Results for maximum zone-centre phonon frequency without LO shift, lattice parameter a and minimum optical phonon frequency of crystals of space group Pmm2 that contain selenium

The maximum zone-centre phonon frequency without LO shift, lattice parameter a and minimum optical phonon frequency of 16 crystals of space group Pmm2 that contain selenium have been calculated with PET-OMat-S, using UPET 0.3.1. The results are collected in the following table.

| crystal | max. phonon at Γ, no LO shift (cm⁻¹) | a (Å) | min. optical phonon at Γ (cm⁻¹) |
|---|---|---|---|
| MgCdTeSe | 254 | 4.50 | 47.21 |
| CdHgSeS | 232 | 4.32 | 29.38 |
| ZnBeCd2Se4 | 446 | 4.08 | 45.85 |
| MgZnTeSe | 272 | 4.29 | 57.39 |
| CdPbTeSe | 142 | 4.58 | 30.14 |
| Ge2SeS | 225 | 3.84 | -103.21 |
| MgMnSeS | 311 | 4.09 | 81.08 |
| Pb2SeS | 97 | 4.32 | -38.32 |
| Cd2Ge2Te2SeS | 258 | 5.45 | -177.31 |
| MgCdSeS | 315 | 4.22 | 63.86 |
| CaCdSeS | 271 | 4.40 | 50.72 |
| ZnHgTeSe | 168 | 4.36 | 30.32 |
| HgPbTeSe | 124 | 4.64 | 20.64 |
| Sn2SeS | 137 | 4.17 | -79.56 |
| Zn3HgSe2S2 | 297 | 4.02 | 33.40 |
| MgCuSeS | 341 | 3.95 | 75.97 |

The highest minimum optical phonon frequency in the table is found for MgMnSeS (81.08 cm⁻¹), the lowest for Cd2Ge2Te2SeS (-177.31 cm⁻¹). Where the minimum optical phonon frequency is higher, the maximum zone-centre phonon frequency without LO shift is mostly higher too. Against the trend, a higher minimum optical phonon frequency is found for CdPbTeSe than for Cd2Ge2Te2SeS (30.14 cm⁻¹ and -177.31 cm⁻¹), whereas the maximum zone-centre phonon frequency without LO shift of CdPbTeSe is lower: 142 cm⁻¹, compared with 258 cm⁻¹.

A negative entry in the phonon frequency table is to be read as an imaginary frequency, and its presence shows that the structure is unstable in this form. It should be kept in mind that the possibility of making all of these crystals is not shown by such calculations. Some of them exist only on paper.